Here 7 crystals that contain ruthenium are set side by side by their density of states near the Fermi level and volume per atom. Every value was computed with LDA+SOC using VASP 6.6.1.

```
crystal           DOS within 0.2 eV of the Fermi level (states/eV per atom)  volume per atom (Å³)
TiRu (CsCl type)                                                        0.3                13.823
AlRu (CsCl type)                                                        0.7                12.977
IrRu (WC type)                                                          0.9                13.553
RhRu (WC type)                                                          1.0                13.158
PtRu (WC type)                                                          1.3                14.009
TaRu (CsCl type)                                                        1.4                15.236
NbRu (CsCl type)                                                        1.5                15.353
```

As a rule, crystals with a larger volume per atom here also have a higher density of states near the Fermi level, though the pattern is not without exceptions. TiRu and RhRu go against the tendency: TiRu has the larger volume per atom of the two (13.823 Å³ against 13.158 Å³), while its density of states near the Fermi level is lower (0.3 states/eV per atom against 1.0 states/eV per atom). At one end of the range stands NbRu, whose density of states near the Fermi level of 1.5 states/eV per atom is the highest here. At the other end is TiRu, with 0.3 states/eV per atom.